Computed mean nearest-neighbour distance, density, formation energy and band gap of crystals of space group P-4m2

The mean nearest-neighbour distance, density, formation energy and band gap shown here for 11 crystals of space group P-4m2 come from r2SCAN calculations run in VASP. These results do not establish that all of the crystals can be made, and some exist only on paper.

| crystal | mean nearest-neighbour distance (Å) | density (g/cm³) | formation energy (eV/atom) | band gap (eV) |
|---|---|---|---|---|
| Hg6Te5S | 2.7879 | 7.652 | -0.18 | 0.000 |
| HfSiO4 | 1.8596 | 7.419 | -2.90 | 3.172 |
| InBSb2 | 2.4863 | 5.903 | 0.31 | 0.000 |
| Cs3RbAg2Bi2F12 | 2.4726 | 5.508 | -2.49 | 3.050 |
| Li3MgCd4 | 2.8808 | 5.437 | -0.25 | 0.000 |
| In3CuSb2S2 | 2.5874 | 5.367 | -0.35 | 0.000 |
| HfTiS4 | 2.4603 | 5.075 | -1.32 | 0.516 |
| CdSiP2 | 2.3476 | 3.958 | -0.18 | 0.741 |
| AlGa3P4 | 2.3617 | 3.681 | -0.58 | 1.883 |
| Al4SbP2N | 2.2672 | 3.326 | -0.55 | 0.488 |
| ZrTi3S8 | 2.3966 | 3.193 | -1.42 | 0.000 |

The table shows a tendency for a larger band gap to go along with a smaller mean nearest-neighbour distance. Against the tendency, Cs3RbAg2Bi2F12 has a larger band gap than Al4SbP2N (3.050 eV against 0.488 eV) and still a mean nearest-neighbour distance that is larger, 2.4726 Å against 2.2672 Å. Of all entries, Li3MgCd4 has the largest mean nearest-neighbour distance, at 2.8808 Å, and HfSiO4 the smallest, at 1.8596 Å.